The table lists the electron affinity, ionisation energy and minimum direct gap of 6 films that contain silicon, calculated with rev-vdW-DF2 in VASP 6.6.1. All structures were taken from an earlier relaxation with r2SCAN.

\begin{tabular}{lrrrrr}
\hline
crystal & crystal structure & film & electron affinity (eV) & ionisation energy (eV) & minimum direct gap (eV) \\
\hline
SiGeO4(001) & P2\_1/c & 9.4 Å & 4.676 & 7.345 & 2.670 \\
SnSiO4(010) & Cmmm & 9.7 Å & 5.789 & 7.190 & 1.437 \\
Si3Sn(100) & C2/m & 13.2 Å, H-capped & 3.942 & 4.826 & 0.919 \\
Si2Ge3Sn(11-20) & P3m1 & 8.1 Å, H-capped & 3.543 & 4.673 & 1.149 \\
Si3GeSn2(11-20) & P3m1 & 8.2 Å, H-capped & 3.670 & 4.665 & 0.995 \\
SiGe4(100) & C2/m & 17.2 Å, H-capped & 3.900 & 4.575 & 0.953 \\
\hline
\end{tabular}

No crystal in the table exceeds the minimum direct gap of SiGeO4(001), 2.670 eV, and none falls below that of Si3Sn(100), 0.919 eV. Most crystals with a higher ionisation energy also have a larger minimum direct gap, with some exceptions. The trend does not always hold. Si3Sn(100) has a higher ionisation energy than Si3GeSn2(11-20) (4.826 eV against 4.665 eV), yet its minimum direct gap is smaller: 0.919 eV compared with 0.995 eV.